# Crystals that contain iridium: calculated volume per atom, maximum zone-centre phonon frequency without LO shift and formation energy

For 11 crystals that contain iridium, the volume per atom, maximum zone-centre phonon frequency without LO shift and formation energy were obtained from PBEsol calculations in the unnamed plane-wave code and are collected in the following table.

| crystal | structure | volume per atom (Å³) | max. phonon at Γ, no LO shift (cm⁻¹) | formation energy (eV/atom) |
|---|---|---|---|---|
| RhIrO4 | Cmmm | 10.39 | 751.01 | -0.9123 |
| AlIr | CsCl type | 13.35 | 292.40 | -0.9263 |
| Al4GaIr5 | P4/mmm | 13.44 | 427.96 | -0.8168 |
| Ir5Si3Ge2 | P4/mmm | 13.67 | 429.82 | -0.2696 |
| NiAgIr2 | P4/mmm | 13.79 | 239.30 | 0.4229 |
| RhIr3 | P-6m2 | 13.97 | 223.89 | 0.0599 |
| Ti5Ir3 | P4/mmm | 14.83 | 337.81 | -0.7409 |
| TiAgIrRu | P3m1 | 14.89 | 243.60 | 0.0789 |
| IrRuSi4 | P4/mmm | 15.04 | 325.28 | -0.4216 |
| IrSe2 | rutile | 20.38 | 284.86 | -0.0700 |
| TlIr2Pb2 | P-3m1 | 21.38 | 148.25 | 0.3353 |

Among the crystals considered, NiAgIr2 has the highest formation energy, at 0.4229 eV/atom, while the lowest formation energy, -0.9263 eV/atom, is obtained for AlIr. Crystals with a higher formation energy tend to have a lower maximum zone-centre phonon frequency without LO shift. An exception is found for Ir5Si3Ge2 and AlIr. The formation energy of Ir5Si3Ge2 is higher (-0.2696 eV/atom against -0.9263 eV/atom), yet its maximum zone-centre phonon frequency without LO shift is higher (429.82 cm⁻¹ against 292.40 cm⁻¹).